We calculate the formation energy and density of states near the Fermi level of 7 crystals of two elements with PBE+D3(BJ), using Quantum ESPRESSO, and collect the values in the table below.

| crystal | structure | formation energy (eV/atom) | DOS within 0.2 eV of the Fermi level (states/eV per atom) |
|---|---|---|---|
| Ba3C | P6_3/mcm | 0.327 | 0.9 |
| BiSb | zinc blende | 0.364 | 0.5 |
| BiSb | wurtzite | 0.212 | 0.3 |
| Al2Au | antifluorite | −0.382 | 0.3 |
| CdAu | NiAs type | −0.092 | 0.3 |
| AlGa | Aem2 | 0.091 | 0.2 |
| GaTe | P6_3/mmc | −0.303 | 0.0 |

The formation energy is highest for BiSb (zinc blende), at 0.364 eV/atom, and lowest for Al2Au, at −0.382 eV/atom. The density of states near the Fermi level and the formation energy largely go together: a higher density of states near the Fermi level usually comes with a higher formation energy. The tendency does not hold for Al2Au and AlGa. With 0.3 states/eV per atom against 0.2 states/eV per atom, Al2Au has the higher density of states near the Fermi level, yet its formation energy is lower: −0.382 eV/atom against 0.091 eV/atom.